**Films that contain gallium: work function, density of states near the Fermi level, surface energy and band gap**

This section reports the work function, density of states near the Fermi level, surface energy and band gap of 13 films that contain gallium. The values were computed at the PBEsol level using VASP.

| crystal | crystal structure | film | work function (eV) | DOS within 0.2 eV of the Fermi level (states/eV per atom) | surface energy (J/m²) | band gap (eV) |
|---|---|---|---|---|---|---|
| GaRu3(0001) | P6_3/mmc | 6.5 Å | 4.902 | 1.3 | 1.9 | 0.000 |
| ScTaAlGa(110) | Pmm2 | 4.7 Å | 4.016 | 1.0 | 1.6 | 0.000 |
| SrAlGa(11-20) | P-6m2 | 10.9 Å | 3.723 | 0.9 | 1.1 | 0.000 |
| TiGaNi(10-10) | P-62m | 17.4 Å | 4.316 | 0.8 | 2.4 | 0.000 |
| NbGa3(100) | I4/mmm | 5.7 Å | 4.484 | 0.7 | 1.8 | 0.000 |
| GaCu2Bi(11-20) | P-6m2 | 8.1 Å | 4.502 | 0.5 | 0.8 | 0.000 |
| Li2Ga(010) | Cmcm | 4.7 Å | 3.294 | 0.5 | 1.1 | 0.000 |
| ZnGaNi2(110) | P4/mmm | 6.1 Å | 4.874 | 0.5 | 1.5 | 0.000 |
| TiGaNiRu(110) | P4mm | 6.5 Å | 4.678 | 0.5 | 1.9 | 0.000 |
| GaAlP2(001) | Pmmn | 21.6 Å | 4.953 | 0.4 | 0.7 | 0.000 |
| Ga2InSb2As(100) | I-4m2 | 11.0 Å | 4.463 | 0.4 | 0.3 | 0.000 |
| Li2GaPt(110) | F-43m | 8.5 Å | 3.906 | 0.4 | 1.1 | 0.000 |
| GaIn2Te2Se(11-20) | P3m1 | 6.3 Å | 4.611 | 0.2 | 0.4 | 0.000 |

- A higher density of states near the Fermi level usually goes together with a higher surface energy in this table.
- The tendency does not hold for SrAlGa(11-20) and TiGaNiRu(110). Of the two, SrAlGa(11-20) has the higher density of states near the Fermi level, at 0.9 states/eV per atom compared with 0.5 states/eV per atom. Its surface energy, however, is lower: 1.1 J/m² compared with 1.9 J/m².
- Averaged over the 3 crystals that contain nickel, the surface energy is 1.9 J/m². The remaining crystals average 1.1 J/m².